## Calculated mean nearest-neighbour distance and Drude plasma energy of crystals of three elements

For 9 crystals of three elements, the mean nearest-neighbour distance and Drude plasma energy were calculated with PBEsol using VASP, and the results are collected in the following table.

| crystal | structure | mean nearest-neighbour distance (Å) | Drude plasma energy (eV) |
|---|---|---|---|
| Nb2AsP | P-6m2 | 2.54 | 2.063 |
| Y3Mg2In | P-3m1 | 3.18 | 2.592 |
| NiRuGe | P4/nmm | 2.40 | 3.421 |
| SrAl2Ga2 | P-3m1 | 2.72 | 4.894 |
| HfV2N3 | P-3m1 | 2.09 | 5.327 |
| MnFeNi | P3m1 | 2.37 | 5.877 |
| TaRhW2 | P4/mmm | 2.68 | 6.350 |
| TiTaMo2 | P2/m | 2.69 | 6.869 |
| InAg2Au | P-6m2 | 2.88 | 7.234 |

Knowing the Drude plasma energy of a crystal in this table does not allow a reliable guess at its mean nearest-neighbour distance. Of all the entries, Nb2AsP shows the lowest Drude plasma energy and InAg2Au the highest, with values of 2.063 eV and 7.234 eV respectively.